Computed band gaps across crystals of space group Cm

Below you'll find band gaps of 10 crystals of space group Cm, as calculated with PBEsol in SIESTA. Structures came from an earlier relaxation with r2SCAN. Mean atomic mass in the table comes from the formula, not from the calculations.

\begin{tabular}{lrr}
\hline
crystal & band gap (eV) & mean atomic mass (u) \\
\hline
Ta2Nb2N5 & 0.00 & 68.6 \\
Ga3SbAsP & 0.41 & 72.8 \\
YSc2Ga2InN6 & 1.26 & 43.1 \\
W3MoO12 & 1.03 & 52.5 \\
Nb3AsP2 & 0.00 & 69.3 \\
Ti2TaCo3 & 0.00 & 75.6 \\
ZrHfTi2O8 & 3.32 & 41.1 \\
BaSrHN & 1.85 & 60.0 \\
VMo2Si5Ge & 0.00 & 50.7 \\
TaNb5CN2 & 0.00 & 76.2 \\
\hline
\end{tabular}

Splitting the table, the 3 crystals that contain niobium average 0.00 eV in band gap, and the others 1.12 eV. By and large, the mean atomic mass is lower for crystals whose band gap is larger. An exception shows up with Ga3SbAsP, whose band gap of 0.41 eV is larger than that of VMo2Si5Ge (0.00 eV). Its mean atomic mass, 72.8 u, is nonetheless higher than the 50.7 u of VMo2Si5Ge.